### Electron affinity, minimum direct gap and ionisation energy across sheets that contain selenium

Here are the electron affinity, minimum direct gap and ionisation energy of 9 sheets that contain selenium, as obtained from PBE+D3 calculations with Quantum ESPRESSO. These runs start from structures that had already been relaxed with PBE+D3(BJ).

```
crystal,form,electron affinity (eV),minimum direct gap (eV),ionisation energy (eV)
Ga2TeSe,2 layers,3.90,1.1,4.970
Sb2TeSe2,3 layers,4.66,0.3,5.003
GaSe,4 layers,4.06,1.1,5.175
BiSbTeSe2,3 layers,4.77,0.5,5.259
Bi2Te2Se,single layer,4.46,1.2,5.380
GeSn2Se6,2 layers,5.51,0.2,5.753
SnSe2,5 layers,5.30,0.8,5.807
Bi2Se3,single layer,4.99,1.3,5.945
SnSeS,3 layers,5.26,1.0,6.144
```

There is a tendency for the electron affinity to be larger where the ionisation energy is higher. The trend breaks for Bi2Se3 and GeSn2Se6. Although Bi2Se3 has the higher ionisation energy of the two (5.945 eV and 5.753 eV), its electron affinity is smaller, at 4.99 eV against 5.51 eV. The mean ionisation energy is 5.901 eV among the 3 crystals that contain tin and 5.289 eV among the others.